Using PBE in Quantum ESPRESSO, we obtained the surface energy, net spin moment per atom and band gap of 6 films with (100) faces that contain oxygen. The table shows them.

| crystal | crystal structure | film | surface energy (J/m²) | net moment per atom (μB) | band gap (eV) |
|---|---|---|---|---|---|
| TiWO4(100) | Imm2 | 6.0 Å | 0.364 | 0.105 | 0.00 |
| TiVO4(100) | I-4m2 | 3.8 Å | 0.390 | 0.146 | 0.00 |
| NbVO4(100) | Imm2 | 8.0 Å | 0.469 | 0.333 | 0.00 |
| VO2(100) | P4_2/mnm | 6.9 Å | 0.531 | 0.333 | 0.00 |
| VPO4(100) | I-4 | 10.5 Å | 0.634 | 0.333 | 0.47 |
| MnO2(100) | rutile | 11.1 Å | 0.848 | 1.000 | 0.00 |

The highest surface energy in the table belongs to MnO2(100) (0.848 J/m²). The lowest surface energy belongs to TiWO4(100) (0.364 J/m²). In most cases, a higher surface energy goes with a larger net spin moment per atom.